Using SevenNet-l3i5+D3(BJ) as implemented in SevenNet, the transverse speed of sound and elastic constant C13 of 13 crystals of four elements were calculated. The results are shown below. The mean atomic mass follows from the formula, so it is not a calculated result.

```
crystal             transverse speed of sound (km/s)  mean atomic mass (u)  C13 (GPa)
ScAl2InO6 (P-3m1)                               4.39                  31.0        135
Li2TaOF5 (P3_1)                                 2.66                  34.0         36
Zr2SiGeO8 (I-4m2)                               4.15                  34.3        144
ScGaCu2O4 (P-3m1)                               2.95                  38.2        115
ScGa2InO6 (R3)                                  3.42                  39.5        101
Na2TaNbO6 (R3)                                  3.08                  41.6         76
CsNaI2O8 (R-3m)                                 1.30                  44.8          5
CaLiGaAs2 (P3m1)                                2.30                  53.3         32
CeCuSiH (P-3m1)                                 2.62                  58.2         84
Zn5TeSe2S2 (I-4m2)                              2.11                  67.7         59
CeCuGeH (P-3m1)                                 2.40                  69.3         81
ZnCd3Te2Se2 (P3m1)                              1.47                 102.0         33
CdHgTeSe (R3m)                                  1.22                 129.9         30
```

Among these crystals, Zr2SiGeO8 has the highest elastic constant C13, at 144 GPa, and CsNaI2O8 the lowest, at 5 GPa. In general, the elastic constant C13 tends to be higher where the transverse speed of sound is higher, though not in every case. For Li2TaOF5 (transverse speed of sound 2.66 km/s, elastic constant C13 36 GPa) and CeCuGeH (transverse speed of sound 2.40 km/s, elastic constant C13 81 GPa), the tendency fails: the higher transverse speed of sound belongs to Li2TaOF5, yet its elastic constant C13 is lower. The 3 crystals that contain scandium have a mean elastic constant C13 of 117 GPa, and the others one of 58 GPa.